For 13 crystals of four elements, the mean nearest-neighbour distance, density and maximum zone-centre phonon frequency without LO shift below were calculated with PBEsol using VASP.

```
crystal    structure  mean nearest-neighbour distance (Å)  density (g/cm³)  max. phonon at Γ, no LO shift (cm⁻¹)
ScAlBi2O6     P4/mmm                                 2.06            8.216                                784.91
Cs2NbSbO6     P4/mmm                                 2.22            6.902                                602.86
Ba2NbFeO6      Fm-3m                                 2.17            6.582                                743.52
YNbSN2         P-6m2                                 2.19            5.530                                813.72
Sc2AlInN4       Pmm2                                 2.17            5.471                                659.32
Ga2SbAs2P         Cm                                 2.41            5.139                                345.98
KLiNb2O6         R32                                 2.07            4.574                                891.52
ZrHfTi2S8       P422                                 2.38            4.543                                391.75
AlGa2As2P       Imm2                                 2.39            4.392                                417.44
CdSnPbCl6       P312                                 2.69            4.304                                250.15
YCuSO          P-6m2                                 2.14            4.040                                477.89
KAg2PS4        I-42m                                 2.31            3.927                                514.66
KScTi2O6        Pmm2                                 1.95            3.722                                771.49
```

As a rule, the mean nearest-neighbour distance is smaller where the maximum zone-centre phonon frequency without LO shift is higher. The tendency fails for YNbSN2 compared with YCuSO: maximum zone-centre phonon frequency without LO shift 813.72 cm⁻¹ against 477.89 cm⁻¹, yet mean nearest-neighbour distance 2.19 Å against 2.14 Å, so its mean nearest-neighbour distance is larger despite its higher maximum zone-centre phonon frequency without LO shift. Of these crystals, KLiNb2O6 has the highest maximum zone-centre phonon frequency without LO shift, at 891.52 cm⁻¹, and CdSnPbCl6 the lowest maximum zone-centre phonon frequency without LO shift, at 250.15 cm⁻¹.